### Computed surface energy and mean nearest-neighbour distance of films with (110) faces

Below are 15 films with (110) faces. For each, the surface energy and mean nearest-neighbour distance were calculated with PET-MAD-S 1.6+D3(BJ), using UPET.

| crystal | crystal structure | film | surface energy (J/m²) | mean nearest-neighbour distance (Å) |
|---|---|---|---|---|
| GaCuS2(110) | I-42d | 7.6 Å | 0.73 | 2.23 |
| InSb(110) | zinc blende | 11.5 Å | 0.58 | 2.81 |
| CuI(110) | zinc blende | 10.6 Å | 0.30 | 2.55 |
| LiI(110) | rock salt | 10.5 Å | 0.34 | 2.85 |
| Sc3Al2N5(110) | I4/mmm | 4.3 Å | 1.56 | 2.04 |
| AlAs(110) | zinc blende | 10.1 Å | 1.00 | 2.43 |
| ZnTe(110) | zinc blende | 10.9 Å | 0.49 | 2.60 |
| Ga2AsP(110) | Pmc2_1 | 3.4 Å | 0.65 | 2.32 |
| BaO2(110) | I4/mmm | 10.7 Å | 0.64 | 1.87 |
| GaP(110) | zinc blende | 7.7 Å | 1.04 | 2.32 |
| LaSO(110) | Cmce | 8.1 Å | 1.16 | 2.19 |
| InN(110) | zinc blende | 14.1 Å | 1.70 | 2.12 |
| GaAs(110) | zinc blende | 4.0 Å | 0.68 | 2.40 |
| AgCl(110) | rock salt | 9.6 Å | 0.56 | 2.70 |
| AlAgTe2(110) | I-42d | 11.0 Å | 0.46 | 2.62 |

Crystals with a larger mean nearest-neighbour distance tend to have a lower surface energy. The rule is not strict. Compare GaP(110) and BaO2(110). The mean nearest-neighbour distance of GaP(110) is larger, at 2.32 Å against 1.87 Å. Yet its surface energy is higher: 1.04 J/m² against 0.64 J/m². Among these crystals, the surface energy of InN(110) is highest, namely 1.70 J/m². That of CuI(110) is lowest, namely 0.30 J/m².